Using PET-OMat-S in UPET 0.3.1, we computed the distance to the site's neighbours and change in volume per atom of 14 point defects in crystals that contain copper. The table summarizes what came out.

```
crystal   crystal structure                      defect  mean distance to neighbours (Å)  change in volume (%)
Al2Cu             CdI2 type                    12.5% Zn                           2.7632                  −0.9
GaCuTe2                 R3m                     12.5% P                           2.3980                  −5.2
BaCu3O4                Cmmm  Li-doped, cell of 32 atoms                           2.0007                  −0.5
AlCoCu                 P3m1                      25% Pt                           2.6507                   2.4
Al4Cu                I4/mmm                       5% Ge                           2.8015                   0.7
Al2CuRh              P4/mmm                    12.5% Fe                           2.5389                  −0.8
CuS2                   Pa-3                    12.5% Te                           2.4138                   6.8
Cu2O                  Pn-3m  Pb-doped, cell of 24 atoms                           2.3963                   5.8
CuRh2S4              spinel  Ga-doped, cell of 28 atoms                           2.3575                   1.7
CsCuC2             P4_2/mmc   P-doped, cell of 32 atoms                           1.6091                   1.4
AlInCu                 Ima2                    12.5% Zn                           2.8093                  −0.3
Cu2Sb                P4/nmm  Fe-doped, cell of 24 atoms                           2.7005                  −0.3
Mn3CuAs2               P4mm                       25% P                           2.4813                  −2.5
CuBiSeO              P4/nmm   S-doped, cell of 32 atoms                           2.3745                  −0.9
```

There is no clear connection here between change in volume per atom and distance to the site's neighbours. Group the rows into the 5 crystals that contain aluminium and the rest. The first group has a mean distance to the site's neighbours of 2.7127 Å, the second a mean of 2.3035 Å.